Films with (0001) faces and their surface energy and mean nearest-neighbour distance

This table covers 9 films with (0001) faces. It gives their surface energy and mean nearest-neighbour distance, calculated with SevenNet-0. The program was SevenNet.

```
crystal       crystal structure    film  surface energy (J/m²)  mean nearest-neighbour distance (Å)
Zr2Ta3(0001)               R-3m   9.8 Å                    1.8                                 2.75
Re(0001)               P6_3/mmc   4.5 Å                    1.6                                 2.62
Ni3Sn(0001)            P6_3/mmc   6.3 Å                    1.2                                 2.53
AlGaO3(0001)                R-3  13.3 Å                    0.9                                 1.88
Ag(0001)                    hcp   4.8 Å                    0.8                                 2.94
Ga2O3(0001)                R-3c   6.7 Å                    0.8                                 1.88
La2O3(0001)               P-3m1  12.4 Å                    0.7                                 2.43
Eu2O3(0001)               P-3m1  11.9 Å                    0.5                                 2.36
Na(0001)                    hcp   9.3 Å                    0.1                                 3.73
```

The highest surface energy belongs to Zr2Ta3(0001), at 1.8 J/m². The lowest surface energy belongs to Na(0001), at 0.1 J/m². Sorting by mean nearest-neighbour distance gives no clear order in the surface energy.